### Table of minimum direct gaps for crystals that contain zinc

For 11 crystals that contain zinc I calculated the minimum direct gaps with PBE+D3(BJ), running the calculations in Quantum ESPRESSO 7.5. The results are in the table that follows. The geometries were fixed in advance by a relaxation with PBEsol, and these calculations used them as they were. The column for mean atomic mass needs no calculation. It follows from the formula of each crystal.

```
crystal     structure  mean atomic mass (u)  minimum direct gap (eV)
MgZnO2           Pmmn                    30                      3.0
MgZn2Be2O5         Cm                    25                      2.4
MgZnO2           C2/m                    30                      2.4
MgZnO2         Pmn2_1                    30                      1.9
Zn2SeS             Cm                    60                      1.7
MgZnSe2           R3m                    62                      1.7
MgZn2O3         I-4m2                    34                      1.5
MgZn3O4            Cm                    36                      1.4
MgZnCd2Se4     P222_1                    79                      1.2
ZnSe2            Pa-3                    74                      0.9
ZnGeAs2         I-42d                    72                      0.2
```

On the whole, the minimum direct gap is smaller where the mean atomic mass is higher, though not in every case. The tendency does not hold for MgZnSe2 and MgZn3O4. The mean atomic mass of MgZnSe2 is 62 u and that of MgZn3O4 is 36 u, but the minimum direct gap of MgZnSe2, 1.7 eV, is larger than the 1.4 eV of MgZn3O4.

The tendency is likewise broken by MgZnCd2Se4 and ZnGeAs2: the mean atomic mass is higher for MgZnCd2Se4 (79 u) than for ZnGeAs2 (72 u), but the minimum direct gap is larger for MgZnCd2Se4 (1.2 eV) than for ZnGeAs2 (0.2 eV). Averaged over the 8 crystals that contain magnesium, the minimum direct gap is 1.9 eV, compared with 0.9 eV for the remaining crystals.